The values below are maximum zone-centre phonon frequency without LO shift and mean nearest-neighbour distance of 18 crystals of two elements, computed with GFN1-xTB as implemented in tblite.

| crystal | structure | max. phonon at Γ, no LO shift (cm⁻¹) | mean nearest-neighbour distance (Å) |
|---|---|---|---|
| GeC | Pnnm | 956 | 1.7904 |
| BP | P6_3/mmc | 918 | 1.8630 |
| Si3Sn | Pm | 502 | 2.4301 |
| Si3Sn2 | Cm | 491 | 2.4736 |
| Si3Sn | Pmn2_1 | 478 | 2.4317 |
| Si3Sn | Fmm2 | 474 | 2.4389 |
| Si7Sn | Pmm2 | 465 | 2.4236 |
| Si9Sn | I-4m2 | 457 | 2.4338 |
| SiSn | Pmm2 | 448 | 2.5142 |
| WS3 | ReO3 type | 425 | 2.3344 |
| Ge7C | Amm2 | 401 | 2.2974 |
| SiGe3 | C2/m | 382 | 2.4640 |
| SiGe3 | P3m1 | 323 | 2.4822 |
| Ge4Sn | I-4m2 | 238 | 2.5402 |
| InP | rock salt | 237 | 2.7177 |
| Ge3Sn | P-4m2 | 230 | 2.5326 |
| SiGe | NiAs type | 204 | 2.6558 |
| NiIr11 | P-6m2 | 124 | 2.7503 |

As a tendency, maximum zone-centre phonon frequency without LO shift and mean nearest-neighbour distance move in opposite directions across these crystals. Compare Si3Sn2 and Ge7C: the maximum zone-centre phonon frequency without LO shift is 491 cm⁻¹ for Si3Sn2 and 401 cm⁻¹ for Ge7C, yet the mean nearest-neighbour distance of Si3Sn2, 2.4736 Å, is larger than that of Ge7C, 2.2974 Å.

Another counterexample is found in Si3Sn (Fmm2) and WS3. With 474 cm⁻¹, Si3Sn (Fmm2) has a higher maximum zone-centre phonon frequency without LO shift than WS3 with 425 cm⁻¹, while its mean nearest-neighbour distance (2.4389 Å) is larger than that of WS3 (2.3344 Å). The highest maximum zone-centre phonon frequency without LO shift in the table belongs to GeC (956 cm⁻¹), the lowest to NiIr11 (124 cm⁻¹).